### Table of formation energy and band gap: crystals of four elements

The formation energy and band gap of 8 crystals of four elements were computed in ABINIT 10.8.3 at the LDA level and are listed here. Unlike the other columns, the mean atomic mass follows directly from the formula.

```
crystal	structure	formation energy (eV/atom)	band gap (eV)	mean atomic mass (u)
AlAgC2O6	R-3	-1.86	3.08	25.49
TaAlGe2O8	I-4m2	-2.52	3.94	40.10
SrCaZr2O6	Imm2	-3.66	3.72	40.61
Li2TaSbO6	R3	-2.52	3.21	41.26
ScAlIn2N4	R-3m	-0.91	1.71	44.70
Sc2AlIn3N6	P31m	-1.03	1.62	45.45
SrCaHf2O6	P4/mmm	-3.70	3.70	58.07
Pb3TeSeS	P3m1	-0.49	0.26	143.37
```

In most pairs, the crystal with the higher formation energy has the smaller band gap. The tendency fails for TaAlGe2O8 and SrCaHf2O6. Although TaAlGe2O8 has the higher formation energy, −2.52 eV/atom against −3.70 eV/atom, its band gap of 3.94 eV is larger than the 3.70 eV of SrCaHf2O6. The largest band gap in the table belongs to TaAlGe2O8, at 3.94 eV, and the smallest to Pb3TeSeS, at 0.26 eV. The 5 crystals that contain oxygen have a mean band gap of 3.53 eV, the others one of 1.20 eV.